We calculated volume per atom, maximum atomic spin moment and band gap for 13 crystals of space group C2/m that contain oxygen. The runs used r2SCAN in VASP 6.6.1. Results are in the table.

```
crystal     volume per atom (Å³)  max. spin moment of an atom (μB)  band gap (eV)
Ca2YRuO6                   12.97                              2.10          0.875
Sr2ScRuO6                  12.75                              2.04          0.658
FeRuBi2O6                  12.70                              4.00          0.000
Ca2LuRuO6                  12.68                              2.09          0.839
CrAgO2                     11.93                              2.83          1.769
Ca2Mn3O8                   11.54                              2.87          1.879
Na2IrO3                    11.28                              0.61          0.000
Na3Ti2CoO6                 10.45                              2.14          0.750
HfV3O8                     10.43                              1.13          0.000
V3WO8                      10.38                              1.62          0.000
Na2MnO3                    10.24                              2.89          1.967
V3IrO8                     10.02                              0.93          0.000
LiCrO2                      8.71                              2.80          2.642
```

Ca2YRuO6 has the largest volume per atom in the table, at 12.97 Å³. LiCrO2 has the smallest, at 8.71 Å³. There is no clear trend between the maximum atomic spin moment and the volume per atom here.